### Band gap and effective electron mass of crystals that contain silver

Calculated band gap and effective electron mass for 7 crystals that contain silver. Method PBEsol, program SIESTA 5.4.2. Structures relaxed beforehand with PBE. Mean atomic mass is not a calculated result. It follows from the formula.

| crystal | band gap (eV) | mean atomic mass (u) | electron mass (mₑ) |
|---|---|---|---|
| NaTa2Ag3Sb2O12 (R3) | 1.60 | 57.2 | 0.478 |
| LiTa2AgO6 (Cmmm) | 1.51 | 57.3 | 0.402 |
| AgBS2 (I-42d) | 1.97 | 45.7 | 0.372 |
| TaNbAg2O6 (C2) | 1.49 | 58.6 | 0.721 |
| Li3AgBrCl3 (I4mm) | 2.39 | 39.4 | 0.376 |
| Na3Ta2AgSb2O12 (R3) | 1.84 | 48.7 | 0.470 |
| MgAgF3 (cubic perovskite) | 1.97 | 37.8 | 0.446 |

Crystals with a larger band gap mostly have a smaller effective electron mass. Exception: Na3Ta2AgSb2O12 has the larger band gap (1.84 eV vs 1.51 eV for LiTa2AgO6), but its effective electron mass is larger (0.470 mₑ vs 0.402 mₑ). LiTa2AgO6 and TaNbAg2O6: nearly equal band gap (1.51 eV, 1.49 eV), clearly different effective electron mass (0.402 mₑ, 0.721 mₑ). With PBEsol, band gaps are typically underestimated relative to measurement.